# Calculated distance to the site's neighbours and change in volume per atom of point defects in crystals that contain aluminium

The table below lists the distance to the site's neighbours and change in volume per atom of 9 point defects in crystals that contain aluminium, all calculated with PBEsol in VASP.

```
crystal     crystal structure                      defect  mean distance to neighbours (Å)  change in volume (%)
Nb3Al                   Pm-3n                      25% Zn                             2.88                 -0.45
Al2In3As5                Imm2  Pb-doped, cell of 30 atoms                             2.76                  1.60
Al3Ga2P4N                  Cm  Cd-doped, cell of 30 atoms                             2.47                  1.16
AlGa2Sb2As               P3m1  Ge-doped, cell of 24 atoms                             2.44                 -2.19
Cr2AlB2                  Cmmm  Zn-doped, cell of 25 atoms                             2.26                  0.14
AlGa5As6                   R3   O-doped, cell of 24 atoms                             2.20                 -3.53
Sc3Al2N5                 R-3m                      25% Zn                             2.20                  1.74
V3Al3N8                   P-6                     6.25% C                             1.91                  0.57
AlIn3Cu4O8               P2/m                    12.5% Zn                             1.88                  1.25
```

With 2.88 Å, Nb3Al with 25% Zn shows the largest distance to the site's neighbours of the set, whereas AlIn3Cu4O8 with 12.5% Zn, at 1.88 Å, shows the smallest distance to the site's neighbours. No clear relation between distance to the site's neighbours and change in volume per atom appears in this table. For Cd-doped Al3Ga2P4N, the distance to the site's neighbours is 2.47 Å and the change in volume per atom is 1.16 %. For Ge-doped AlGa2Sb2As, the distance to the site's neighbours is nearly the same at 2.44 Å, while the change in volume per atom is clearly different at -2.19 %.